The table lists the density of states near the Fermi level and maximum shift of a host atom of 9 point defects in crystals that contain indium, calculated with PBE in the unnamed plane-wave code.

| crystal | crystal structure | defect | DOS within 0.4 eV of the Fermi level (states/eV per atom) | max. shift of a host atom (Å) |
|---|---|---|---|---|
| In5As4N | R3m | In interstitial, cell of 31 atoms | 0.119 | 3.18 |
| ScGa2InSe6 | P-3m1 | Ga-on-Sc antisite, cell of 40 atoms | 0.283 | 0.91 |
| GaInSbP | R3m | H interstitial, cell of 29 atoms | 0.198 | 0.83 |
| La2MgIn9 | P-3m1 | Mg interstitial, cell of 37 atoms | 0.525 | 0.48 |
| In2AsN | R3m | In vacancy (3-fold site), −2% biaxial strain in the (0001) plane, cell of 27 atoms | 0.230 | 0.43 |
| Ga2In2Sb3As | R3m | Ga vacancy (next to 1 As and 3 Sb), cell of 31 atoms | 0.284 | 0.34 |
| MgIn5 | P-62m | Mg-on-In antisite (next to 10 In and 2 Mg), cell of 36 atoms | 0.479 | 0.21 |
| KIn9Co2 | P6/mmm | In vacancy (2-fold site), cell of 23 atoms | 0.566 | 0.17 |
| InPt5Pb | P4/mmm | In-on-Pt antisite (12-fold site), cell of 28 atoms | 0.410 | 0.12 |

The density of states near the Fermi level ranges from 0.119 states/eV per atom for the In interstitial in In5As4N to 0.566 states/eV per atom for the In vacancy in KIn9Co2. In most cases, a crystal whose density of states near the Fermi level is higher has a smaller maximum shift of a host atom. The Mg interstitial in La2MgIn9 and the Ga vacancy in Ga2In2Sb3As run against this tendency. The Mg interstitial in La2MgIn9 has the higher density of states near the Fermi level, 0.525 states/eV per atom against 0.284 states/eV per atom, but its maximum shift of a host atom, 0.48 Å, is larger than the 0.34 Å of the Ga vacancy in Ga2In2Sb3As. The 3 crystals that contain arsenic have a mean density of states near the Fermi level of 0.211 states/eV per atom. The others have a mean of 0.410 states/eV per atom.